## Computed mean nearest-neighbour distance and surface energy for films that contain tin

The following table holds calculated mean nearest-neighbour distance and surface energy for 10 films that contain tin. SevenNet was used with SevenNet-0 for all of them.

```
crystal	crystal structure	film	mean nearest-neighbour distance (Å)	surface energy (J/m²)
CuAu3Sn4(100)	C2/m	10.8 Å	2.69	0.49
CuAgSn(001)	I4/mmm	19.2 Å	2.76	0.32
BeSnP2(110)	I-42d	3.8 Å	2.22	0.63
Ni3CuSn2(11-20)	P-6m2	4.3 Å	2.54	0.64
SnSiO4(010)	P2_12_12	7.4 Å	1.76	0.79
MgSnN2(11-20)	P-6m2	5.6 Å	2.12	1.18
AuPdSn8(010)	C222	5.8 Å	2.79	0.16
Sn4PbTe4Se(100)	I4/mmm	4.4 Å	2.95	0.12
SnPb2SeS2(010)	Cm	4.3 Å	2.70	0.12
SnPb4Se3S2(11-20)	R-3m	6.4 Å	2.78	0.36
```

3 crystals in the table contain lead. Their mean surface energy is 0.20 J/m². The mean for the others is 0.60 J/m². As a rule, a higher surface energy goes with a smaller mean nearest-neighbour distance in this table. An exception is SnPb4Se3S2(11-20). Its surface energy of 0.36 J/m² is higher than the 0.12 J/m² of SnPb2SeS2(010). Its mean nearest-neighbour distance of 2.78 Å is larger than the 2.70 Å of SnPb2SeS2(010).